The data cover 7 point defects in crystals that contain selenium. Their outward shift of the neighbours and maximum shift of a host atom were computed in SevenNet 0.13.0 at the SevenNet-0+D3(BJ) level.

```
crystal,crystal structure,defect,mean outward shift of neighbours (Å),max. shift of a host atom (Å)
Ga3InSe3S,P3m1,"Ga vacancy (site 1 of 3), cell of 31 atoms",-0.58,1.1
ZrHfSe4,P-3m1,"Zr vacancy, cell of 35 atoms",-0.26,0.3
Cd3SeS2,P3m1,"S vacancy (site 4 of 4), cell of 35 atoms",-0.17,0.7
TiSnSeS3,P3m1,"S-on-Se antisite, cell of 24 atoms",-0.04,0.0
WSe2,P6_3/mmc,"Se vacancy, cell of 23 atoms",-0.03,0.1
Mo2TeSe2S,P3m1,"Se-on-S antisite, cell of 24 atoms",0.03,0.0
MoSeS,P6_3mc,"Se-on-S antisite, +1.5% biaxial strain in the (0001) plane, cell of 24 atoms",0.03,0.0
```

A larger maximum shift of a host atom tends to go with a smaller outward shift of the neighbours. The rule does not hold for every pair. The S vacancy in Cd3SeS2 and the Zr vacancy in ZrHfSe4 go against this tendency. The S vacancy in Cd3SeS2 has the larger maximum shift of a host atom of the two (0.7 Å against 0.3 Å). Yet its outward shift of the neighbours is larger (−0.17 Å against −0.26 Å).